# Crystals of space group I4/mmm: density, bulk modulus and elastic constant C44

What follows are calculated density, bulk modulus and elastic constant C44 for 11 crystals of space group I4/mmm. I did the calculations in UPET at the PET-OMAD-S level.

```
crystal      density (g/cm³)  bulk modulus (GPa)  C44 (GPa)
C                       3.36              394.75     441.16
Re2Si                  16.51              300.51     167.61
NbMo2                   9.86              223.73      64.39
Hf3BC2                 12.40              220.11     107.43
AlAg8                   9.99              113.93      50.60
ScAg2                   8.02               98.09      55.66
La3TeS2                 6.15               58.54       1.14
TlCu2Se2                8.08               44.26      17.27
BaLi2Ga2                4.15               26.60      11.02
Cs2HgO2                 6.04               23.92       8.48
Cs3Rb2I3Br2             3.74               10.38       2.26
```

The bulk modulus ranges from 10.38 GPa for Cs3Rb2I3Br2 up to 394.75 GPa for C. As far as I can see, bulk modulus and elastic constant C44 tend to rise together here. Compare La3TeS2 with BaLi2Ga2. The bulk modulus of La3TeS2 is 58.54 GPa, that of BaLi2Ga2 26.60 GPa, but the elastic constant C44 of La3TeS2, 1.14 GPa, is lower than that of BaLi2Ga2, 11.02 GPa.